# Crystals of space group R-3m that contain silicon, calculated density of states near the Fermi level, formation energy and density

Below are density of states near the Fermi level, formation energy and density of 14 crystals of space group R-3m that contain silicon. We calculated them with the unnamed code at the r2SCAN level. Mean atomic masses were not calculated. They were taken from the formulas.

| crystal | DOS within 0.2 eV of the Fermi level (states/eV per atom) | formation energy (eV/atom) | mean atomic mass (u) | density (g/cm³) |
|---|---|---|---|---|
| W2SiC | 0.5 | 0.1416 | 101.9 | 13.4 |
| HfNbSi2 | 0.5 | −0.4178 | 81.9 | 7.6 |
| Mo2SiC | 0.7 | −0.0640 | 58.0 | 7.5 |
| TiTaSi2 | 0.6 | −0.2793 | 71.2 | 7.1 |
| FePtSi4 | 0.3 | −0.3175 | 60.5 | 7.1 |
| TaNiSi4 | 0.4 | −0.2013 | 58.7 | 6.6 |
| CoNiSi4 | 0.2 | −0.4281 | 38.3 | 5.0 |
| FeCoSi4 | 0.6 | −0.2420 | 37.9 | 5.0 |
| FeNiSi4 | 0.4 | −0.2843 | 37.8 | 4.9 |
| FeCuSi4 | 0.3 | −0.0317 | 38.6 | 4.8 |
| SiSn | 0.2 | 0.2521 | 73.4 | 4.5 |
| TiNiSi4 | 0.3 | −0.3451 | 36.5 | 4.1 |
| YSi2 | 0.4 | −0.6021 | 48.4 | 3.8 |
| CaSi2 | 0.2 | −0.4304 | 32.1 | 2.4 |

Crystals with a higher density mostly have a higher mean atomic mass as well. Compare Mo2SiC (density 7.5 g/cm³, mean atomic mass 58.0 u) with SiSn (density 4.5 g/cm³, mean atomic mass 73.4 u). Here the crystal with the higher density has the lower mean atomic mass. Density is the mean atomic mass divided by the volume per atom. For SiSn, the mean atomic mass is larger than for Mo2SiC. But the volume per atom is also larger: 27.11 Å³ against 12.87 Å³. That difference in volume is why SiSn ends up less dense.